Computed maximum shift of a host atom, defect formation energy and density of states near the Fermi level of nitrogen interstitials in crystals that contain nitrogen

Below are the maximum shift of a host atom, defect formation energy and density of states near the Fermi level of 19 nitrogen interstitials in crystals that contain nitrogen. None of these numbers are measured. They come from r2SCAN calculations done in VASP.

```
crystal	crystal structure	defect	max. shift of a host atom (Å)	defect formation energy (eV)	DOS within 0.4 eV of the Fermi level (states/eV per atom)
TaMoCN	P3m1	N interstitial, cell of 33 atoms	0.47	3.8	0.30
VMoN2	P-3m1	N interstitial, cell of 37 atoms	0.62	3.0	0.41
WMo3N4	P-6m2	N interstitial, cell of 33 atoms	0.49	2.9	0.35
Hf4BN3	Pm-3m	N interstitial, cell of 33 atoms	0.27	1.6	0.23
MgHf2IN3	P4/mmm	N interstitial, cell of 29 atoms	0.46	1.8	0.12
Zr3N2	R-3c	N interstitial, cell of 31 atoms	0.12	-3.5	0.39
HfTiN2	P4/mmm	N interstitial, cell of 33 atoms	0.68	2.4	0.35
ZrN	rock salt	N interstitial, cell of 33 atoms	0.33	2.6	0.32
Al4Ga2PN5	P3m1	N interstitial, cell of 37 atoms	0.94	-0.6	0.08
TiN	rock salt	N interstitial, cell of 33 atoms	0.65	4.7	0.38
Al3Ga3PN5	P3m1	N interstitial, cell of 37 atoms	0.94	-0.4	0.08
Ti2N	P4_2/mnm	N interstitial, cell of 25 atoms	0.07	2.7	0.44
HfTi3N4	R-3m	N interstitial, cell of 33 atoms	0.66	4.3	0.36
HfN	NiAs type	N interstitial, cell of 37 atoms	0.66	3.0	0.21
ZrTiN2	P-6m2	N interstitial, cell of 37 atoms	0.65	3.0	0.29
TaVN	P4/nmm	N interstitial, cell of 25 atoms	0.31	-1.0	0.40
TaNbN2	P-3m1	N interstitial, cell of 37 atoms	0.62	2.8	0.32
ZrNbCN	P3m1	N interstitial, cell of 37 atoms	0.23	2.8	0.23
Zr3HfCN3	R3m	N interstitial, cell of 33 atoms	0.16	2.6	0.26
```

In this table there is no clear relation between the defect formation energy and the maximum shift of a host atom. The mean defect formation energy is 3.4 eV for the 5 crystals that contain titanium and 1.5 eV for all the others. The highest defect formation energy in the table belongs to the N interstitial in TiN (4.7 eV), and the lowest to the N interstitial in Zr3N2 (-3.5 eV).